### Calculated values: Poisson's ratio, shear modulus, mean nearest-neighbour distance and Debye temperature of crystals of space group Fmmm

This table gives calculated Poisson's ratio, shear modulus, mean nearest-neighbour distance and Debye temperature for 8 crystals of space group Fmmm. The calculations used PBEsol and were run in VASP.

| crystal | Poisson's ratio | shear modulus (GPa) | mean nearest-neighbour distance (Å) | elastic Debye temperature (K) |
|---|---|---|---|---|
| Cs2AgAuO2 | 0.33 | 9.6 | 2.32 | 137.8 |
| Pt2TeS | 0.42 | 17.4 | 2.42 | 156.2 |
| Cs2Pd3S4 | 0.32 | 9.8 | 2.62 | 156.3 |
| PdPt3S4 | 0.40 | 30.3 | 2.31 | 230.9 |
| SrPd2As2 | 0.32 | 37.6 | 2.69 | 274.3 |
| Cr2Pd3Pt3 | 0.31 | 102.7 | 2.72 | 362.7 |
| CaPd2P2 | 0.32 | 53.2 | 2.47 | 378.5 |
| LaCu2Si2 | 0.24 | 75.1 | 2.55 | 441.6 |

A higher Poisson's ratio tends to go with a smaller mean nearest-neighbour distance, although the relation is not strict. The tendency does not hold for SrPd2As2 and LaCu2Si2: SrPd2As2 has the higher Poisson's ratio of the two, 0.32 against 0.24, but its mean nearest-neighbour distance, 2.69 Å, is larger than that of LaCu2Si2, 2.55 Å. Of the crystals listed, Cr2Pd3Pt3 has the largest mean nearest-neighbour distance, at 2.72 Å, and PdPt3S4 has the smallest, at 2.31 Å.